Below you'll find 16 fluorine vacancies in crystals that contain fluorine with their outward shift of the neighbours and defect formation energy. These are calculated values. The method was PBE, run in GPAW.

```
crystal,crystal structure,defect,mean outward shift of neighbours (Å),defect formation energy (eV)
RbF,rock salt,"F vacancy, cell of 31 atoms",0.090,0.73
Cs2CdHgF6,Fm-3m,"F vacancy, cell of 29 atoms",-0.018,3.59
CdF2,–,"F vacancy, sheet, cell of 35 atoms",0.142,4.39
Rb2SnF6,P-3,"F vacancy, cell of 26 atoms",-0.115,4.51
CsP4F13,I-4,"F vacancy (site 3 of 4), cell of 35 atoms",-0.003,4.54
MnZnF4,Cmmm,"F vacancy (next to 2 Mn and 1 Zn), cell of 23 atoms",-0.400,4.78
RbCdF3,cubic perovskite,"F vacancy, cell of 39 atoms",-0.053,4.81
BaSn2PbF8,–,"F vacancy (site 4 of 4), sheet, cell of 23 atoms",-0.394,5.01
BaZnBO3F,P-6,"F vacancy, cell of 27 atoms",-0.541,5.35
Mg3ZnF8,Pmmm,"F vacancy (site 2 of 4), cell of 35 atoms",-0.088,5.54
Na5AgF6,P2/m,"F vacancy (site 3 of 4), cell of 23 atoms",0.173,5.80
BaClF,P4/nmm,"F vacancy, cell of 23 atoms",0.030,6.23
CaClF,–,"F vacancy (site 1 of 3), sheet, cell of 35 atoms",0.083,6.24
BaSrF4,Pmn2_1,"F vacancy (next to 3 Ba and 1 Sr), cell of 23 atoms",-0.002,6.39
BaSr3F8,Pm-3m,"F vacancy, cell of 23 atoms",0.003,6.43
AlF3,Cmcm,"F vacancy (site 4 of 4), cell of 23 atoms",-0.024,6.65
```

Sorting by defect formation energy doesn't bring the outward shift of the neighbours into any clear order. The F vacancy in MnZnF4 has a defect formation energy of 4.78 eV and the F vacancy in RbCdF3 one of 4.81 eV, nearly the same. The outward shift of the neighbours is -0.400 Å for the F vacancy in MnZnF4 but -0.053 Å for the F vacancy in RbCdF3. All defects here are neutral, and the energies assume atoms are exchanged with the pure elements.